Calculations with MACE-MPA-0, run in MACE 0.3.16, provide the density and volume per atom of the 13 crystals of space group I4_1/amd below. The mean atomic mass does not come from the calculations. It follows from the formula.

| crystal | density (g/cm³) | mean atomic mass (u) | volume per atom (Å³) |
|---|---|---|---|
| LiAlO2 | 3.4 | 16.48 | 8.088 |
| BSbO4 | 5.9 | 32.76 | 9.294 |
| YVO4 | 4.0 | 33.97 | 13.946 |
| MnNiO2 | 5.7 | 36.41 | 10.612 |
| NbBS4 | 3.6 | 38.66 | 17.760 |
| LiSbS2 | 3.9 | 48.21 | 20.439 |
| Mn3GaCo4 | 8.2 | 58.78 | 11.905 |
| LaSi2 | 5.0 | 65.03 | 21.411 |
| NaBiS2 | 5.1 | 74.02 | 24.015 |
| HfSiSe4 | 5.6 | 87.08 | 25.777 |
| BaAu2O2 | 9.7 | 112.65 | 19.321 |
| In | 6.8 | 114.82 | 28.193 |
| CuPt | 15.5 | 129.31 | 13.879 |

No crystal here exceeds In in volume per atom (28.193 Å³), and none falls below LiAlO2 (8.088 Å³). The mean atomic mass and the volume per atom mostly rise together: a higher mean atomic mass usually comes with a larger volume per atom. Compared with LaSi2, CuPt has a higher mean atomic mass (129.31 u against 65.03 u) and still a volume per atom that is smaller (13.879 Å³ against 21.411 Å³). Compare BaAu2O2 and In. Their mean atomic masses almost agree, 112.65 u against 114.82 u, but their volumes per atom differ clearly, 19.321 Å³ against 28.193 Å³. The 5 crystals that contain oxygen have a mean volume per atom of 12.252 Å³, the others a mean of 20.422 Å³.